### Comparison of crystals that contain lead by volume per atom and density

We calculated the volume per atom and density for 7 crystals that contain lead using r2SCAN in GPAW, and the results are gathered in the table.

| crystal | volume per atom (Å³) | density (g/cm³) |
|---|---|---|
| SnPbSeS (P4/mmm) | 26.939 | 6.73 |
| PbBiSbTe4 (I-4m2) | 35.737 | 6.96 |
| K2CuPbI6 (Fm-3m) | 41.001 | 4.50 |
| CdPbSe2 (P-4m2) | 33.961 | 5.84 |
| Hf2TiSnPb4O12 (I4mm) | 13.763 | 9.32 |
| Ge3Pb (P3m1) | 27.026 | 6.53 |
| GaSnPbH (P3m1) | 21.267 | 7.74 |

At 9.32 g/cm³, Hf2TiSnPb4O12 tops the table in density, while K2CuPbI6 sits at the bottom with 4.50 g/cm³. There is a general tendency for a larger volume per atom to go with a lower density. Do not expect it to hold for every pair. A case that breaks the pattern is PbBiSbTe4. Its volume per atom of 35.737 Å³ is larger than the 27.026 Å³ of Ge3Pb, and yet its density, at 6.96 g/cm³, is higher than the 6.53 g/cm³ of Ge3Pb. Although the atoms of PbBiSbTe4 take up more room than those of Ge3Pb, they are heavier on average (149.8 u against 106.3 u). As density is mean atomic mass divided by volume per atom, this makes PbBiSbTe4 the denser one. If you separate out the 3 crystals that contain tin, their mean density comes to 7.93 g/cm³. The remaining crystals have a mean of 5.96 g/cm³.